# Computed density and lattice parameter a of crystals of space group Pmc2_1

For 11 crystals of space group Pmc2_1 we calculated the density and lattice parameter a with LAK in VASP, and the results are gathered in the table below. The mean atomic mass is included for reference and is fixed by the formula, not by any calculation.

```
crystal   density (g/cm³)  a (Å)  mean atomic mass (u)
AuPTeI                6.4   3.93                 120.6
NiIrGe2              10.9   3.56                  99.0
PdPtSi2               9.7   3.53                  89.4
PdIrSi2               9.9   3.46                  88.7
TiPtSiGe              8.7   3.41                  85.9
NiPdSi2               6.7   3.37                  55.3
InAlN2                5.4   3.32                  42.5
GaBPN                 4.3   3.26                  31.4
AlSbN2                4.4   3.25                  44.2
AlBPN                 2.9   3.24                  20.7
CoPdSi2               6.9   3.23                  55.4
```

As a rule of thumb for this table, a higher mean atomic mass goes along with a larger lattice parameter a, though not in every case. CoPdSi2 and InAlN2 break the pattern: CoPdSi2 has the higher mean atomic mass of the two (55.4 u versus 42.5 u), and still its lattice parameter a (3.23 Å) is smaller than that of InAlN2 (3.32 Å).